Change in volume per atom and distance to the site's neighbours of point defects in crystals that contain magnesium

14 point defects in crystals that contain magnesium listed. Their change in volume per atom and distance to the site's neighbours were calculated with PET-MAD-S 1.6+D3(BJ), run in UPET 0.3.1.

```
crystal	crystal structure	defect	change in volume (%)	mean distance to neighbours (Å)
Mg2ZnO3	P3m1	25% Al	-0.302	1.892
MgZnO2	Amm2	Sb-doped, cell of 24 atoms	7.068	2.276
MgZn2CdSe4	Pm	25% Ga	1.621	2.505
MgTa2O6	P4_2/mnm	Hf-doped, cell of 36 atoms	1.371	2.065
MgAg2SnTe4	I-42m	Zn-doped, cell of 40 atoms	-0.821	2.660
MgCd2Te3	Imm2	Ga-doped, cell of 30 atoms	-0.525	2.664
MgZnCd2S4	Pm	12.5% Cl, −1.2% biaxial strain in the (001) plane	2.286	2.670
Mg2SO	P4/mmm	N-doped, +0.5% biaxial strain in the (001) plane, cell of 32 atoms	-1.582	2.147
MgHgTe2	I-42d	25% Ag	-1.039	2.743
MgCd4Te2Se3	Cm	Li-doped, cell of 30 atoms	-1.402	2.577
MgGeAs2	I-42d	Si-doped, cell of 32 atoms	-0.715	2.355
Mg3Zn3SeS5	P3m1	Li-doped, cell of 36 atoms	0.029	2.426
MgH2SeO5	C2/c	S-doped, cell of 36 atoms	-2.062	1.479
Mg2AsBr	R3m	14.3% S	-1.730	2.467
```

Sb-doped MgZnO2 has the largest change in volume per atom in the table, 7.068 %. S-doped MgH2SeO5 has the smallest, -2.062 %. No clear link between distance to the site's neighbours and change in volume per atom in this table.